Here are calculated values for 10 crystals of space group P-6m2, covering density and mean nearest-neighbour distance, obtained with SevenNet-0 using SevenNet 0.13.0. The mean atomic mass in the table is not a calculated result but follows directly from the formula.

| crystal | density (g/cm³) | mean nearest-neighbour distance (Å) | mean atomic mass (u) |
|---|---|---|---|
| Ag4B3C | 7.8 | 2.0053 | 59.5 |
| ZrNbN2 | 7.7 | 2.2464 | 53.0 |
| Co3Ru | 9.7 | 2.5107 | 69.5 |
| TaNb2P3 | 7.9 | 2.5457 | 76.6 |
| BaCaO2 | 4.9 | 2.5724 | 52.4 |
| La4As2O3 | 6.1 | 2.5907 | 83.7 |
| La4Sb2O3 | 6.2 | 2.6082 | 94.1 |
| La4Bi2O3 | 7.1 | 2.6132 | 113.5 |
| Zn2TeSe | 6.4 | 2.7672 | 84.3 |
| Ca7La | 2.1 | 3.8679 | 52.4 |

Of all the entries, Ca7La shows the largest mean nearest-neighbour distance (3.8679 Å) and Ag4B3C the smallest (2.0053 Å). As a rough rule in this table, the mean nearest-neighbour distance is smaller for crystals whose density is higher, although not every pair follows it. This does not hold for La4Bi2O3 and BaCaO2: the density of La4Bi2O3 is higher (7.1 g/cm³ compared with 4.9 g/cm³), but its mean nearest-neighbour distance is larger, 2.6132 Å against 2.5724 Å. The series La4As2O3 2.5907 Å, La4Sb2O3 2.6082 Å, La4Bi2O3 2.6132 Å changes only one element, moving down a group, and the mean nearest-neighbour distance increases each time.